## The maximum shift of a host atom, outward shift of the neighbours and maximum gap near the Fermi level of point defects in crystals that contain nitrogen

VASP was used to compute the maximum shift of a host atom, outward shift of the neighbours and maximum gap near the Fermi level of 11 point defects in crystals that contain nitrogen with PBE. The table collects the results.

\begin{tabular}{lrrrrr}
\hline
crystal & crystal structure & defect & max. shift of a host atom (Å) & mean outward shift of neighbours (Å) & max. gap near the Fermi level (eV) \\
\hline
YAlInN3 & P3m1 & N vacancy (next to 3 Al and 3 Y), cell of 23 atoms & 0.12 & 0.1 & 0.303 \\
Si2GeSn3N8 & Pm & Si vacancy (site 1 of 2), cell of 27 atoms & 0.97 & 0.5 & 0.593 \\
Sc2AlGaN4 & P4/mmm & N vacancy (next to 1 Al, 1 Ga and 4 Sc), cell of 31 atoms & 0.29 & 0.0 & 0.609 \\
Sc2GaInN4 & Cmmm & N vacancy (next to 1 Ga, 1 In and 4 Sc), cell of 31 atoms & 0.25 & 0.1 & 0.611 \\
Y2Sc3N5 & C2/m & Sc vacancy (site 2 of 2), cell of 29 atoms & 0.26 & 0.2 & 0.614 \\
YScAlN3 & P3m1 & Al-on-Y antisite, cell of 24 atoms & 0.47 & -0.1 & 0.788 \\
Sc3AlN4 & C2/m & Sc vacancy (site 1 of 2), cell of 31 atoms & 0.13 & 0.1 & 0.815 \\
Si2GeN4 & Cc & N vacancy (site 4 of 4), cell of 27 atoms & 0.34 & -0.1 & 1.046 \\
Al3GaIn2N6 & Cm & Ga-on-Al antisite (site 3 of 3), cell of 36 atoms & 0.07 & 0.1 & 1.464 \\
Sc2Al3In3N8 & Cm & In-on-Al antisite (site 3 of 3), cell of 32 atoms & 0.22 & 0.2 & 1.521 \\
Si3Ge2SnN8 & Pm & Sn-on-Si antisite (site 3 of 3), cell of 28 atoms & 0.27 & 0.2 & 2.157 \\
\hline
\end{tabular}

There is no obvious pattern between the maximum gap near the Fermi level and the maximum shift of a host atom in these data.